For 10 crystals that contain indium, the mean nearest-neighbour distance and product of resistivity and mean free path given below were calculated with PBE in VASP. Unlike the other columns, the mean atomic mass comes from the formula, not from the calculations.

| crystal | mean nearest-neighbour distance (Å) | resistivity × mean free path (×10⁻¹⁶ Ω m²) | mean atomic mass (u) |
|---|---|---|---|
| In3Au (P4/mmm) | 3.09 | 9.4 | 135 |
| In2Au (antifluorite) | 2.90 | 11.8 | 142 |
| YInCu2 (Heusler) | 2.88 | 14.5 | 83 |
| Li2InAg (F-43m) | 2.86 | 10.0 | 59 |
| InAu2Sb (P-6m2) | 2.85 | 12.8 | 158 |
| ScInNi2 (Heusler) | 2.72 | 9.4 | 69 |
| Sc3InB (Pm-3m) | 2.54 | 17.7 | 52 |
| In2SbN (R3m) | 2.37 | 23.3 | 91 |
| In3AsN2 (P3m1) | 2.26 | 51.3 | 75 |
| GaInAsN (Pmm2) | 2.21 | 30.3 | 68 |

Crystals that contain nitrogen, 3 in number, average 35.0 ×10⁻¹⁶ Ω m² in product of resistivity and mean free path, while the remainder average 12.2 ×10⁻¹⁶ Ω m². The mean nearest-neighbour distance broadly decreases as the product of resistivity and mean free path increases across the table. YInCu2 is an exception: its product of resistivity and mean free path is larger than that of ScInNi2 (14.5 ×10⁻¹⁶ Ω m² against 9.4 ×10⁻¹⁶ Ω m²), yet its mean nearest-neighbour distance is larger (2.88 Å against 2.72 Å).